### Mean nearest-neighbour distance and density for crystals of space group I4/m

Calculated values (AM05, SIESTA) of the mean nearest-neighbour distance and density are tabulated for 9 crystals of space group I4/m. The mean atomic mass requires no calculation beyond the formula.

```
crystal      mean atomic mass (u)  mean nearest-neighbour distance (Å)  density (g/cm³)
Sr2ZrSnS2O4                  51.3                               2.3288             5.01
Re5As4                      136.7                               2.5099            13.78
Sr2ZrNbO6                    45.5                               2.1466             5.65
TiAu4                       167.1                               2.8062            16.80
Sr2ZrTiO6                    41.0                               2.1048             5.30
Sr2ZrHfS2O4                  57.3                               2.3279             5.61
Nb5As4                       84.9                               2.6553             7.69
Ta5As4                      133.8                               2.6453            12.31
Sr2HfPbO6                    65.7                               2.1786             7.66
```

As a rule, the mean nearest-neighbour distance rises with the mean atomic mass in this table. Re5As4 and Nb5As4 run against this. Re5As4 has the higher mean atomic mass (136.7 u against 84.9 u), but its mean nearest-neighbour distance, 2.5099 Å, is smaller than the 2.6553 Å of Nb5As4. Calculations of this kind do not show whether all of these crystals can be made. Some of them exist only on paper.